We calculate the minimum direct gap, effective hole mass, mean nearest-neighbour distance and effective electron mass of 10 crystals that contain phosphorus with vdW-DF-C09, using SIESTA, and collect the values in the table below.

| crystal | minimum direct gap (eV) | hole mass (mₑ) | mean nearest-neighbour distance (Å) | electron mass (mₑ) |
|---|---|---|---|---|
| AlGa4P5 (R3m) | 1.69 | 0.2 | 2.3773 | 0.34 |
| InP (zinc blende) | 0.51 | 0.1 | 2.5645 | 0.04 |
| Ga5As2P3 (R3m) | 0.87 | 0.1 | 2.3991 | 0.07 |
| PSeS (C2/m) | 0.59 | 0.3 | 2.2652 | 0.20 |
| GaP (wurtzite) | 1.27 | 0.2 | 2.3747 | 0.17 |
| Ga6SbAsP4 (C222) | 0.71 | 0.1 | 2.4212 | 0.07 |
| Al3B3P2N4 (Cm) | 1.60 | 1.1 | 1.6637 | 0.77 |
| GaIn4P5 (I-4) | 0.72 | 0.1 | 2.4755 | 0.05 |
| Ga7As3P4 (R3m) | 0.87 | 0.2 | 2.4040 | 0.07 |
| AlPSe4 (I-4) | 1.48 | 0.7 | 2.2964 | 0.52 |

Ranking the crystals by effective electron mass and by mean nearest-neighbour distance gives broadly opposite orders, with a larger effective electron mass usually meaning a smaller mean nearest-neighbour distance. AlGa4P5 departs from this tendency: its effective electron mass is larger than that of PSeS (0.34 mₑ against 0.20 mₑ), yet its mean nearest-neighbour distance is larger (2.3773 Å against 2.2652 Å). InP has the largest mean nearest-neighbour distance in the table, at 2.5645 Å, and Al3B3P2N4 the smallest, at 1.6637 Å.